I calculated density, volume per atom and formation energy for 9 crystals that contain arsenic with MACE-MPA-0, using MACE. The results are collected in the table below.

```
crystal      structure  density (g/cm³)  volume per atom (Å³)  formation energy (eV/atom)
In5Sb2AsP2         R3m            5.130                30.893                     −0.1477
Ga3Sb2As        Cmc2_1            5.270                27.707                     −0.2074
Ga5Sb2As3          R3m            5.188                26.145                     −0.2420
Ga2In5As7          R3m            5.224                28.109                     −0.2543
AlGa3SbAs2P         Cm            4.622                24.191                     −0.3290
ScAl2As3         P-6m2            4.691                19.096                     −0.5530
ZrHf3AsC3         Pmmm           10.599                14.447                     −0.7954
SnAsO4           I-4m2            5.315                13.414                     −1.3935
LaLuTaAsO8          Cm            7.547                12.794                     −2.8595
```

Of all the crystals, In5Sb2AsP2 has the highest formation energy, at −0.1477 eV/atom, and LaLuTaAsO8 has the lowest, at −2.8595 eV/atom. The formation energy and the volume per atom tend to rise together: a higher formation energy usually comes with a larger volume per atom. Ga3Sb2As and Ga2In5As7 are an exception. Ga3Sb2As has the higher formation energy (−0.2074 eV/atom against −0.2543 eV/atom). Yet its volume per atom is smaller, at 27.707 Å³ against 28.109 Å³. Averaged over the 4 crystals that contain antimony, the formation energy is −0.2315 eV/atom, against −1.1711 eV/atom for the remaining ones.